This table holds maximum atomic spin moments for 9 crystals of three elements. The values come from LDA calculations in CP2K 2026.2. Crystal structures come from a prior relaxation with rev-vdW-DF2. The column for mean atomic mass is derived from the formula alone.

| crystal | structure | mean atomic mass (u) | max. spin moment of an atom (μB) |
|---|---|---|---|
| ScMnSe3 | C2/m | 67 | 3.865 |
| CuSnO2 | Pmm2 | 54 | 0.000 |
| NiH2O2 | P-3m1 | 19 | 1.575 |
| MnOF | Pnma | 30 | 3.942 |
| Cu2NCl | P-6m2 | 44 | 0.000 |
| MnBiO3 | R3c | 62 | 3.875 |
| VCrTe4 | P-6m2 | 102 | 1.050 |
| Mn2PBr | P3m1 | 55 | 3.927 |
| MnBiO3 | R3m | 62 | 3.862 |

Mean atomic mass and maximum atomic spin moment show no clear relation in this table.